Calculated volume per atom and density for elemental crystals

The table lists volume per atom and density for 13 elemental crystals. All values were calculated with PBEsol in the unnamed code.

| crystal | structure | volume per atom (Å³) | density (g/cm³) |
|---|---|---|---|
| C | P-3m1 | 5.6 | 3.6 |
| Be | I4_1/amd | 9.3 | 1.6 |
| Ni | bcc | 10.4 | 9.4 |
| Si | fcc | 14.0 | 3.3 |
| S | fcc | 14.9 | 3.6 |
| Mo | R-3m | 15.6 | 10.2 |
| Zn | I4_1/amd | 16.1 | 6.8 |
| Al | Pm-3n | 16.6 | 2.7 |
| W | C2/m | 16.7 | 18.2 |
| Ta | R-3m | 18.1 | 16.6 |
| Te | Cmmm | 31.2 | 6.8 |
| Rb | P6/mmm | 87.0 | 1.6 |
| Cs | Cmcm | 108.3 | 2.0 |

- Al and W have nearly the same volume per atom: 16.6 Å³ and 16.7 Å³. Their density differs clearly: 2.7 g/cm³ against 18.2 g/cm³.
- There is no clear link between volume per atom and density in these data.
- Mean atomic mass divided by volume per atom gives the density. If the mass is in u and the volume in Å³, the factor 1.6605 converts the result to g/cm³.